## Defect formation energy and outward shift of the neighbours of point defects in crystals that contain magnesium: calculated values

Calculated values of the defect formation energy and outward shift of the neighbours are reported here for 8 point defects in crystals that contain magnesium. All calculations were carried out in the unnamed plane-wave code at the LDA level.

```
crystal	crystal structure	defect	defect formation energy (eV)	mean outward shift of neighbours (Å)
MgAl2O4	spinel	Al vacancy, cell of 27 atoms	13.0	0.20
Mg3Cd5Te6Se2	R3m	Se vacancy (next to 4 Cd), cell of 47 atoms	2.7	-0.04
MgBe2As2	P-3m1	Be-on-Mg antisite, cell of 45 atoms	1.9	-0.02
MgZn2As2P4	P-42m	As-on-Mg antisite, cell of 36 atoms	1.6	0.01
Mg6CuSb	Amm2	Cu-on-Sb antisite, cell of 32 atoms	1.0	-0.19
SrMg2	P6_3/mmc	Mg vacancy (site 1 of 2), cell of 35 atoms	0.9	0.01
Mg4P2Se	P4/mmm	P vacancy, cell of 27 atoms	0.3	0.20
MgSc4Al2Cd	R-3m	Al-on-Cd antisite, cell of 32 atoms	-0.3	-0.03
```

The outward shift of the neighbours does not follow the defect formation energy in any clear way here.